Crystals of 5 elements: volume per atom, effective electron mass and density

All volume per atom, effective electron mass and density values in the following table come from PBEsol calculations in the unnamed code. The table covers 8 crystals of 5 elements.

```json
[
  {"crystal": "Si3GeP4SeO", "structure": "P1", "volume per atom (Å³)": 19.67, "electron mass (mₑ)": 0.311, "density (g/cm³)": 3.2},
  {"crystal": "Al3Ga2In3As2P6", "structure": "P1", "volume per atom (Å³)": 22.70, "electron mass (mₑ)": 0.147, "density (g/cm³)": 4.1},
  {"crystal": "AlGaIn4As4P2", "structure": "P1", "volume per atom (Å³)": 25.29, "electron mass (mₑ)": 0.030, "density (g/cm³)": 5.0},
  {"crystal": "Cs2Ag2SiGeO6", "structure": "C2", "volume per atom (Å³)": 17.69, "electron mass (mₑ)": 0.417, "density (g/cm³)": 5.3},
  {"crystal": "LaNbPb2S5O", "structure": "Pmm2", "volume per atom (Å³)": 25.23, "electron mass (mₑ)": 0.368, "density (g/cm³)": 5.4},
  {"crystal": "Ag10P2S8I3Cl", "structure": "Cm", "volume per atom (Å³)": 22.19, "electron mass (mₑ)": 0.178, "density (g/cm³)": 5.7},
  {"crystal": "SrCa3Ti2Pb2O12", "structure": "P-4", "volume per atom (Å³)": 12.60, "electron mass (mₑ)": 0.413, "density (g/cm³)": 6.0},
  {"crystal": "BaSrHfSnO6", "structure": "Pmmm", "volume per atom (Å³)": 13.88, "electron mass (mₑ)": 0.345, "density (g/cm³)": 7.4}
]
```

Of all entries, Cs2Ag2SiGeO6 has the largest effective electron mass, at 0.417 mₑ, and AlGaIn4As4P2 the smallest, at 0.030 mₑ. As a rule, where the effective electron mass is larger, the volume per atom is smaller. Among the exceptions I count LaNbPb2S5O and Si3GeP4SeO. Here the crystal with the larger effective electron mass, LaNbPb2S5O (0.368 mₑ against 0.311 mₑ), has the larger volume per atom (25.23 Å³ against 19.67 Å³). The 5 crystals that contain oxygen have a mean effective electron mass of 0.371 mₑ. For the others the mean is 0.118 mₑ. Compare Cs2Ag2SiGeO6 and SrCa3Ti2Pb2O12: almost equal in effective electron mass, at 0.417 mₑ and 0.413 mₑ, yet far apart in volume per atom, at 17.69 Å³ and 12.60 Å³.